Crystals of two elements: formation energy, density and volume per atom

The table lists the formation energy, density and volume per atom of 9 crystals of two elements, all calculated with PET-MAD-S 1.6 in UPET.

| crystal | formation energy (eV/atom) | density (g/cm³) | volume per atom (Å³) |
|---|---|---|---|
| IrRe3 (I4/mmm) | −0.045 | 21.5 | 14.5 |
| Ir3Mo (Cu3Au type) | −0.284 | 19.2 | 14.5 |
| NbW5 (Cmmm) | −0.019 | 17.2 | 16.3 |
| PdPt (R-3m) | −0.068 | 16.6 | 15.1 |
| LiAu3 (P6_3/mmc) | −0.331 | 15.0 | 16.6 |
| LuS (rock salt) | −2.168 | 8.9 | 19.4 |
| SrPb (Cmcm) | −0.728 | 6.7 | 36.8 |
| SnSb7 (R-3) | 0.142 | 6.6 | 30.3 |
| Mg3Hg (P6_3/mmc) | −0.147 | 5.5 | 20.6 |

On the whole, the crystals with the larger volume per atom have the lower density. The tendency fails for SrPb against Mg3Hg: the volume per atom of SrPb is larger (36.8 Å³ versus 20.6 Å³), and still its density is higher (6.7 g/cm³ versus 5.5 g/cm³). We see that SrPb is denser than Mg3Hg despite the larger volume per atom. Its atoms weigh 147 u on average, while those of Mg3Hg weigh 68 u. Because density is mass per atom divided by volume per atom, the heavier atoms decide the outcome.